The table below lists the mean nearest-neighbour distance and surface energy of 10 films that contain aluminium, calculated with MACE-MPA-0 in MACE.

```
crystal          crystal structure    film  mean nearest-neighbour distance (Å)  surface energy (J/m²)
Al5In2(11-20)                 R-3m   4.6 Å                               2.8474                    0.6
YAlSi(100)                    Cmcm   8.0 Å                               2.7192                    1.2
Al5Co2(100)                   C2/m  12.6 Å                               2.5245                    1.4
Al2Co(001)                    P2/m  12.7 Å                               2.4735                    1.6
Al2GaAs3(100)                I-4m2   8.0 Å                               2.4564                    0.6
Mn2AlCo(110)                 F-43m   6.0 Å                               2.4291                    2.0
AlNi2As(010)                Pmc2_1  11.4 Å                               2.3584                    0.9
AlGa3As2P2(010)                 Cm   4.0 Å                               2.3574                    0.6
Mg2AlAgS4(100)               I-42m   5.7 Å                               2.2867                    0.8
AlB2PN2(100)                  Imm2   5.3 Å                               1.6290                    0.7
```

- Compare Al2GaAs3(100) and Mn2AlCo(110). Their mean nearest-neighbour distances are 2.4564 Å and 2.4291 Å, nearly equal, but their surface energies are 0.6 J/m² and 2.0 J/m².
- In this table, the mean nearest-neighbour distance and the surface energy are not related in any clear way.
- The 3 crystals that contain cobalt have a mean surface energy of 1.7 J/m², the others one of 0.8 J/m².